Calculations with PBE0@PBE in GPAW yield the electron affinity, band gap and ionisation energy of 7 sheets that contain sulfur, which the table collects. Before these calculations, the structures were relaxed with PBE.

| crystal | electron affinity (eV) | band gap (eV) | ionisation energy (eV) |
|---|---|---|---|
| Bi4Se3S3 | 4.8 | 2.12 | 6.9 |
| Sb2SeS2 | 4.7 | 1.81 | 6.6 |
| Bi4TeS5 | 4.8 | 2.20 | 7.0 |
| HfPt2S6 | 4.1 | 3.09 | 7.2 |
| ZrHfPtS6 | 4.3 | 2.85 | 7.2 |
| Hf3TeSe2S3 | 4.2 | 2.21 | 6.4 |
| As2S3 | 4.0 | 2.39 | 6.4 |

Crystals with a larger band gap tend to have a smaller electron affinity, though not without exception. Bi4TeS5 and Sb2SeS2 go against this tendency: Bi4TeS5 has the larger band gap of the two (2.20 eV against 1.81 eV), yet its electron affinity, 4.8 eV, is larger than that of Sb2SeS2, 4.7 eV.

Averaged over the 3 crystals that contain hafnium, the band gap is 2.72 eV. Over the remaining crystals it is 2.13 eV. The band gap ranges from 1.81 eV for Sb2SeS2 to 3.09 eV for HfPt2S6.